This table summarizes mean nearest-neighbour distance and density of 18 crystals of space group Cm that contain sulfur, as computed at the PET-OMat-S level with UPET 0.3.1.

```
crystal      mean nearest-neighbour distance (Å)  density (g/cm³)
Cd5HgTe5S                                   2.77              5.7
Mg6Te5S                                     2.70              3.5
Ge5Te3SeS                                   2.68              5.4
Hg2TeS                                      2.68              7.3
Cd5Te2Se2S                                  2.68              5.3
GeSnTeS                                     2.66              5.3
Ge2As2Te4S                                  2.63              5.5
GeSb2Te2S2                                  2.59              4.9
Ge2TeS                                      2.59              5.1
In8TeSeS6                                   2.58              4.8
Al4TeSe2S                                   2.54              3.5
Ge2As2Te3S2                                 2.52              5.0
Zn4Te2SeS                                   2.50              5.1
RbAgAu6S4                                   2.44              7.5
Zn4TeSeS2                                   2.42              4.8
LaTa2AlS8                                   2.34              4.5
Co3Ni3Sn4S4                                 2.31              7.0
Be3Cd3SeS5                                  2.23              4.1
```

Within this table, density gives little indication of mean nearest-neighbour distance. With 2.77 Å, the mean nearest-neighbour distance of Cd5HgTe5S is the largest in the set. At the other end, Be3Cd3SeS5 has 2.23 Å.